What you see in the table are the maximum shift of a host atom, outward shift of the neighbours and defect formation energy of 7 nickel vacancies, calculated with PET-OMat-S using UPET.

| crystal | crystal structure | defect | max. shift of a host atom (Å) | mean outward shift of neighbours (Å) | defect formation energy (eV) |
|---|---|---|---|---|---|
| Co2NiSi6 | P-3m1 | Ni vacancy, cell of 35 atoms | 0.112 | −0.09 | 2.44 |
| NiPdSi2 | Pmn2_1 | Ni vacancy, cell of 31 atoms | 0.150 | −0.03 | 1.85 |
| FeCo2Ni | P3m1 | Ni vacancy, cell of 35 atoms | 0.044 | −0.02 | 1.79 |
| BaNi2P4 | I4/mmm | Ni vacancy, cell of 27 atoms | 0.087 | 0.05 | 1.60 |
| MnNiSb | half-Heusler | Ni vacancy, cell of 23 atoms | 0.103 | −0.07 | 1.25 |
| MnNiP | P-62m | Ni vacancy, cell of 26 atoms | 0.103 | −0.08 | 0.96 |
| Ni3Sn | P6_3/mmc | Ni vacancy, cell of 23 atoms | 0.088 | −0.01 | 0.84 |

The maximum shift of a host atom and the outward shift of the neighbours mostly pull in opposite directions here. Where the maximum shift of a host atom is larger, the outward shift of the neighbours is usually smaller. One pair that breaks the pattern is the Ni vacancy in NiPdSi2 and the Ni vacancy in MnNiP. The maximum shift of a host atom of the Ni vacancy in NiPdSi2 is 0.150 Å and that of the Ni vacancy in MnNiP is 0.103 Å, yet the outward shift of the neighbours of the Ni vacancy in NiPdSi2, −0.03 Å, is larger than the −0.08 Å of the Ni vacancy in MnNiP. The outward shift of the neighbours spans from −0.09 Å for the Ni vacancy in Co2NiSi6 up to 0.05 Å for the Ni vacancy in BaNi2P4.

All defects here are neutral. Their energies assume that atoms are exchanged with the pure elements.